Table of maximum atomic spin moment and density of states near the Fermi level for films that contain vanadium

This table holds calculated values for 9 films that contain vanadium. It gives their maximum atomic spin moment and density of states near the Fermi level. LDA in SIESTA was used. The geometries used here were relaxed with another method, PBE.

```
crystal         crystal structure                    film  max. spin moment of an atom (μB)  DOS within 0.2 eV of the Fermi level (states/eV per atom)
TaVO4(100)                   Cmmm                   6.6 Å                               1.5                                                       0.33
VBiN2F2(010)                 Cmmm                   7.5 Å                               0.4                                                       0.42
VO2(100)                 P4_2/mnm                   9.2 Å                               1.3                                                       0.46
TiVO4(100)                  I-4m2                   3.8 Å                               0.5                                                       0.61
VWMoSi2Ge(100)                  –   8 Å, V at the surface                               0.9                                                       0.81
Ta4V2C3(10-10)                  –   8 Å, V at the surface                               1.2                                                       0.83
VAg3(111)              Cu3Au type                   7.2 Å                               3.0                                                       0.98
Nb5V2Mn3(010)                   –  11 Å, V at the surface                               1.5                                                       1.17
VCoCu(100)                   I4mm                   4.5 Å                               1.1                                                       1.39
```

The largest value of the maximum atomic spin moment is 3.0 μB, for VAg3(111). The smallest is 0.4 μB, for VBiN2F2(010). Knowing the density of states near the Fermi level does not help to predict the maximum atomic spin moment in this set.